The table lists the density and lattice parameter a of 7 crystals of space group P4_2/mnm that contain iron, calculated with PET-OMat-S in UPET. The mean atomic mass column derives from the formula of each crystal, not from the calculations.

```json
[
  {"crystal": "Ga3Fe", "density (g/cm³)": 6.846, "mean atomic mass (u)": 66.25, "a (Å)": 6.26},
  {"crystal": "In3Fe", "density (g/cm³)": 7.826, "mean atomic mass (u)": 100.08, "a (Å)": 6.87},
  {"crystal": "Fe2TeO6", "density (g/cm³)": 5.518, "mean atomic mass (u)": 37.25, "a (Å)": 4.68},
  {"crystal": "Fe2TeS6", "density (g/cm³)": 4.198, "mean atomic mass (u)": 47.96, "a (Å)": 5.56},
  {"crystal": "Tl3Fe", "density (g/cm³)": 11.206, "mean atomic mass (u)": 167.25, "a (Å)": 7.11},
  {"crystal": "FeF2", "density (g/cm³)": 4.059, "mean atomic mass (u)": 31.28, "a (Å)": 4.81},
  {"crystal": "Ta2FeO6", "density (g/cm³)": 7.897, "mean atomic mass (u)": 57.08, "a (Å)": 4.82}
]
```

Where the lattice parameter a is larger, the mean atomic mass is mostly higher too. Fe2TeS6 departs from this tendency: its lattice parameter a is larger than that of Ta2FeO6 (5.56 Å against 4.82 Å), yet its mean atomic mass is lower (47.96 u against 57.08 u).